Here are 16 crystals that contain indium. We calculated their volume per atom, minimum direct gap and density with PBEsol, using the unnamed code. Don't count the mean atomic mass as a result. It comes from the formula alone.

| crystal | volume per atom (Å³) | minimum direct gap (eV) | mean atomic mass (u) | density (g/cm³) |
|---|---|---|---|---|
| KZnInH6 (P-6m2) | 14.875 | 1.643 | 25.0 | 2.80 |
| ScAl2InO6 (P2_1/c) | 10.798 | 2.564 | 31.0 | 4.76 |
| AlInBN3 (P3m1) | 10.471 | 1.048 | 32.4 | 5.14 |
| Al5In3N8 (Cm) | 12.175 | 1.403 | 37.0 | 5.04 |
| YAlIn2O6 (R3) | 11.763 | 2.731 | 44.2 | 6.23 |
| ScAlGa4In2S12 (P1) | 20.290 | 1.192 | 48.3 | 3.95 |
| Ba2TaInO6 (P4/mmm) | 14.236 | 1.984 | 66.6 | 7.77 |
| In2Ag3BiO6 (C2/m) | 15.692 | 2.048 | 71.5 | 7.57 |
| GaInAsP (Cm) | 23.863 | 0.396 | 72.6 | 5.05 |
| In4AsP3 (P3m1) | 26.043 | 0.278 | 78.4 | 5.00 |
| MgInAgSe3 (Cm) | 26.934 | 0.187 | 80.7 | 4.97 |
| AlInSbAs (Pmm2) | 28.419 | 0.188 | 84.6 | 4.94 |
| InAlSb2 (Pmc2_1) | 31.690 | 0.508 | 96.3 | 5.05 |
| InAlSb2 (Pmn2_1) | 31.680 | 0.450 | 96.3 | 5.05 |
| LaInSe3 (Pnma) | 25.828 | 0.885 | 98.1 | 6.31 |
| InTlTe2 (I4/mcm) | 31.483 | 0.394 | 143.6 | 7.57 |

Put the volume per atom next to the mean atomic mass. Mostly, when one goes up, so does the other. Here's an exception. The volume per atom of KZnInH6, 14.875 Å³, is larger than the 11.763 Å³ of YAlIn2O6. Even so, the mean atomic mass of KZnInH6 is lower: 25.0 u, where YAlIn2O6 has 44.2 u. Another exception is AlInSbAs and LaInSe3. Of the two, AlInSbAs has the larger volume per atom, 28.419 Å³ to 25.828 Å³. Yet the mean atomic mass of AlInSbAs is lower, 84.6 u to 98.1 u. Now group them. Crystals that contain antimony: 3 of them, mean volume per atom 30.596 Å³. All the others: mean volume per atom 18.804 Å³. The volume per atom runs from 10.471 Å³ for AlInBN3 up to 31.690 Å³ for InAlSb2 (Pmc2_1).